Computed effective electron mass, mean nearest-neighbour distance and density for crystals of three elements

The table below lists the effective electron mass, mean nearest-neighbour distance and density of 11 crystals of three elements, all calculated with PBE in SIESTA.

| crystal | structure | electron mass (mₑ) | mean nearest-neighbour distance (Å) | density (g/cm³) |
|---|---|---|---|---|
| Al4As3P | P-43m | 0.31 | 2.4433 | 3.3 |
| CsLiS | P6_3/mmc | 0.32 | 2.8756 | 3.3 |
| Sc2SO2 | I4/mmm | 4.91 | 2.2713 | 3.6 |
| KMoS2 | P-1 | 0.60 | 2.5783 | 4.1 |
| Zn3Cd5S8 | Cm | 0.14 | 2.4535 | 4.4 |
| Ga3AlAs4 | R3m | 0.02 | 2.5009 | 4.6 |
| Mg3Zn2O5 | R-3m | 0.30 | 2.1362 | 4.8 |
| YGa2N3 | Cm | 0.15 | 2.0216 | 5.3 |
| ZnSiO3 | R3c | 0.31 | 1.8442 | 5.4 |
| CdSiO3 | R32 | 0.24 | 1.9162 | 5.9 |
| Ta3Al3N8 | P-6 | 0.86 | 1.8855 | 6.1 |

At one end of the range stands Sc2SO2, whose effective electron mass of 4.91 mₑ is the largest in the table, and at the other end Ga3AlAs4, with 0.02 mₑ. Across these entries, the density does not follow the effective electron mass in any recognizable way.